A table of 7 point defects in crystals that contain aluminium is given below, with the density of states near the Fermi level, change in volume per atom and substitution energy of each. These quantities were computed with r2SCAN, and the unnamed code was used for the calculations.

```
crystal     crystal structure                      defect  DOS within 0.4 eV of the Fermi level (states/eV per atom)  change in volume (%)  substitution energy (eV)
Zn3Al2Pt3                  Pm  Sn-doped, cell of 32 atoms                                                        0.3                 2.125                       1.9
AlNi7                   Fm-3m  Cd-doped, cell of 32 atoms                                                        1.0                 1.750                       2.5
AlPd                    P2_13  Cd-doped, cell of 32 atoms                                                        0.3                 1.444                       1.6
Ti6AlSiC4               P-6m2   B-doped, cell of 48 atoms                                                        0.3                 0.630                       1.5
Al3Ir                P6_3/mmc  Mo-doped, cell of 48 atoms                                                        0.3                 0.438                       0.1
Zr2AlRh4Pb               R-3m  Ta-doped, cell of 32 atoms                                                        0.5                −0.396                       1.0
HfAl2                P6_3/mmc  Ta-doped, cell of 36 atoms                                                        0.3                −0.831                       0.7
```

For Sn-doped Zn3Al2Pt3, the change in volume per atom is largest in the table, at 2.125 %. For Ta-doped HfAl2, it is smallest, at −0.831 %. In general, the change in volume per atom tends to be larger where the substitution energy is higher. This is a tendency, not a strict rule. An exception to this tendency is formed by Cd-doped AlNi7 and Sn-doped Zn3Al2Pt3. The substitution energy of Cd-doped AlNi7 is higher (2.5 eV against 1.9 eV), yet its change in volume per atom (1.750 %) is smaller than that of Sn-doped Zn3Al2Pt3 (2.125 %). The defects are neutral, and their energies are given for atoms exchanged with the pure elements.